Table of mean nearest-neighbour distance, formation energy and band gap for crystals that contain rubidium

Listed below are 9 crystals that contain rubidium. For each, the mean nearest-neighbour distance, formation energy and band gap were obtained by calculation with PBEsol in VASP.

| crystal | mean nearest-neighbour distance (Å) | formation energy (eV/atom) | band gap (eV) |
|---|---|---|---|
| RbBC7 (Amm2) | 1.63 | -0.1180 | 0.41 |
| Cs2Rb2IN (Pm) | 2.87 | -0.2102 | 0.00 |
| Rb2Hg7 (P-3m1) | 3.16 | -0.2241 | 0.00 |
| RbLaAu4O8 (I-4) | 2.09 | -1.0780 | 1.46 |
| CsRbSnI6 (P4/nmm) | 3.13 | -1.0974 | 0.00 |
| Rb2CuBiCl6 (P-3m1) | 2.76 | -1.2891 | 1.96 |
| Rb6Br5Cl (C2/m) | 3.48 | -1.8463 | 4.11 |
| RbTiAgO3 (C2/c) | 2.04 | -2.0212 | 1.79 |
| Cs3RbLi2In2F12 (R3m) | 2.24 | -2.7705 | 5.40 |

Within this table, the band gap and the mean nearest-neighbour distance show no clear relation. The mean nearest-neighbour distance ranges from 1.63 Å for RbBC7 to 3.48 Å for Rb6Br5Cl.

With PBEsol, calculated band gaps generally fall below the measured values.